The table below lists the maximum zone-centre phonon frequency without LO shift, mean nearest-neighbour distance, minimum optical phonon frequency and minimum direct gap of 15 crystals of three elements. I calculated all values with r2SCAN+D3(BJ) in the unnamed code.

| crystal | max. phonon at Γ, no LO shift (cm⁻¹) | mean nearest-neighbour distance (Å) | min. optical phonon at Γ (cm⁻¹) | minimum direct gap (eV) |
|---|---|---|---|---|
| RbTaO3 (cubic perovskite) | 493.6 | 2.1783 | −116.4 | 3.01 |
| MgTiO3 (R3c) | 803.5 | 1.8850 | 253.9 | 4.07 |
| BiTeBr (Pnma) | 153.9 | 3.0049 | 18.4 | 1.49 |
| CdTiO3 (R3c) | 800.5 | 1.9380 | 98.2 | 3.05 |
| Ga3InSe4 (P3m1) | 304.1 | 2.4954 | 18.4 | 1.16 |
| ZrTiS4 (P-3m1) | 374.1 | 2.4940 | 32.8 | 0.63 |
| ZrSnS4 (P2/m) | 337.5 | 2.5537 | 45.1 | 0.97 |
| GeSiC2 (P-6m2) | 940.5 | 1.8164 | 46.0 | 1.93 |
| CuBS2 (I-42d) | 664.7 | 2.0176 | 104.8 | 1.93 |
| Sc2Zr2O7 (Fd-3m) | 808.8 | 2.0998 | −131.0 | 2.32 |
| In2TeSe (R3m) | 213.7 | 2.7408 | 37.2 | 0.59 |
| CaClF (P4/nmm) | 353.9 | 2.5366 | 151.0 | 6.29 |
| MgCdCl4 (C2/m) | 301.5 | 2.5339 | 73.8 | 4.84 |
| SnSiO4 (Cmmm) | 867.4 | 1.8287 | 146.1 | 3.11 |
| WMoO4 (Cm) | 737.5 | 2.0175 | 198.8 | 1.59 |

Of all the crystals here, BiTeBr has the largest mean nearest-neighbour distance (3.0049 Å), while GeSiC2 has the smallest (1.8164 Å). On the whole, the maximum zone-centre phonon frequency without LO shift is lower where the mean nearest-neighbour distance is larger, though not in every case. ZrSnS4 and MgCdCl4 go against this: with 2.5537 Å against 2.5339 Å, ZrSnS4 has the larger mean nearest-neighbour distance, while its maximum zone-centre phonon frequency without LO shift (337.5 cm⁻¹) is higher than that of MgCdCl4 (301.5 cm⁻¹).

I follow the usual convention here and write imaginary phonon frequencies as negative numbers. Any negative value in the table therefore marks a structure that is not stable in this form.